### Calculated energy above the bulk, band gap and work function for single layers

The values in the following table are the energy above the bulk, band gap and work function of 17 single layers. I obtained them from LDA calculations carried out in SIESTA.

```
crystal,energy above the bulk (J/m²),band gap (eV),work function (eV)
TaMoSe4,0.418,0.00,5.724
ZrTiTe4,0.421,0.00,5.087
GeTeSe,0.365,0.00,5.157
ScPd5I2,0.348,0.00,4.550
TaWS4,0.396,0.00,6.161
VMoS4,0.368,0.00,6.202
Ta2PdS6,0.324,0.00,5.774
TiSnSe2S2,0.320,0.00,5.967
FeBi2Se4,0.282,0.00,5.127
PtTe,0.750,0.00,4.818
ZrSnSe2S2,0.208,0.00,6.107
MnSnH3,0.343,0.00,4.385
NbMoS4,0.355,0.00,6.275
Nb2CS2,0.344,0.00,5.710
NiTe,0.695,0.00,4.776
ZrTeSe,0.297,0.00,5.173
FeI2,0.173,0.00,4.974
```

No crystal here exceeds the energy above the bulk of PtTe, which is 0.750 J/m², and none falls below that of FeI2, which is 0.173 J/m². Sorting the crystals by work function brings no clear order into their energy above the bulk. A mean energy above the bulk of 0.506 J/m² for the 5 crystals that contain tellurium stands against a mean of 0.323 J/m² for all others.